Calculated density and volume per atom of crystals of three elements

This table contains 13 crystals of three elements. Their density and volume per atom were computed in VASP 6.6.1 with r2SCAN+rVV10. It should be kept in mind that the mean atomic mass is given by the formula alone.

| crystal | structure | density (g/cm³) | mean atomic mass (u) | volume per atom (Å³) |
|---|---|---|---|---|
| AlB2N3 | Cmcm | 2.7 | 15.10 | 9.3 |
| AlB5P6 | Amm2 | 2.1 | 22.24 | 17.4 |
| CoNi2Si6 | I4/mmm | 5.0 | 38.31 | 12.6 |
| GaBAs2 | P-6m2 | 4.2 | 57.59 | 22.8 |
| ZrSnO4 | Cmmm | 6.1 | 45.66 | 12.5 |
| Re2MoO9 | P-3m1 | 6.3 | 51.03 | 13.4 |
| AlP2N3 | Fmm2 | 3.3 | 21.83 | 10.8 |
| BaGeO3 | cubic perovskite | 7.2 | 51.59 | 11.9 |
| Ge2Sb2Se5 | P-3m1 | 5.8 | 87.07 | 24.9 |
| WTeS | P-6m2 | 8.8 | 114.50 | 21.6 |
| NbCo2Ni | P4/mmm | 9.4 | 67.37 | 11.9 |
| Al2Ge2O5 | P-3m1 | 4.8 | 31.02 | 10.8 |
| MgSiN2 | R3m | 3.1 | 20.10 | 10.7 |

Crystals with a higher mean atomic mass tend to have a larger volume per atom as well. One exception is given by BaGeO3, whose mean atomic mass (51.59 u) is higher than that of AlB5P6 (22.24 u) while its volume per atom (11.9 Å³) is smaller than that of AlB5P6 (17.4 Å³).